### Crystals of space group P3m1 that contain nitrogen, with calculated shear modulus, elastic constant C33, density and elastic constant C11

The data cover 17 crystals of space group P3m1 that contain nitrogen. Their shear modulus, elastic constant C33, density and elastic constant C11 were computed in MACE at the MACE-MPA-0 level.

| crystal | shear modulus (GPa) | C33 (GPa) | density (g/cm³) | C11 (GPa) |
|---|---|---|---|---|
| Al2Ga2PN3 | 71.12 | 276.47 | 4.251 | 222.73 |
| Al5InSbN5 | 40.66 | 105.38 | 4.469 | 234.19 |
| InBPN | 38.61 | 190.24 | 4.983 | 125.15 |
| Al3In3As2N4 | 38.32 | 188.18 | 5.077 | 140.68 |
| AlGa2N3 | 100.53 | 369.30 | 5.083 | 329.07 |
| AlIn2Sb2N | 13.76 | 101.33 | 5.340 | 65.51 |
| TiNbN2 | 56.02 | 273.57 | 5.640 | 314.33 |
| Ti5NbC3N3 | 184.83 | 471.68 | 5.661 | 540.38 |
| AlGa4InN6 | 91.50 | 333.42 | 5.737 | 293.91 |
| ScAlInN3 | 109.42 | 395.06 | 5.763 | 376.09 |
| HgSiSbN | 11.52 | 138.43 | 6.903 | 85.52 |
| ZrCrMoN3 | 73.35 | 303.32 | 7.513 | 330.90 |
| HfNb2V3N6 | 80.88 | 388.28 | 8.341 | 379.99 |
| NbMoN | 31.82 | 401.06 | 8.854 | 364.18 |
| TaNb4CrN6 | 98.57 | 673.36 | 8.951 | 553.62 |
| NbCrWN3 | 142.95 | 673.20 | 10.378 | 569.99 |
| TiTa2NbN4 | 174.12 | 474.32 | 11.115 | 621.41 |

Crystals with a higher elastic constant C11 mostly have a higher density as well. This is a tendency, and exceptions occur. AlGa2N3 and HgSiSbN form an exception. The elastic constant C11 of AlGa2N3 is 329.07 GPa, against 85.52 GPa for HgSiSbN. The density of AlGa2N3 is 5.083 g/cm³, which is lower than the 6.903 g/cm³ of HgSiSbN. For the 7 crystals that contain niobium, the density averages 8.420 g/cm³. For all others it averages 5.512 g/cm³. The density ranges from 4.251 g/cm³ for Al2Ga2PN3 to 11.115 g/cm³ for TiTa2NbN4.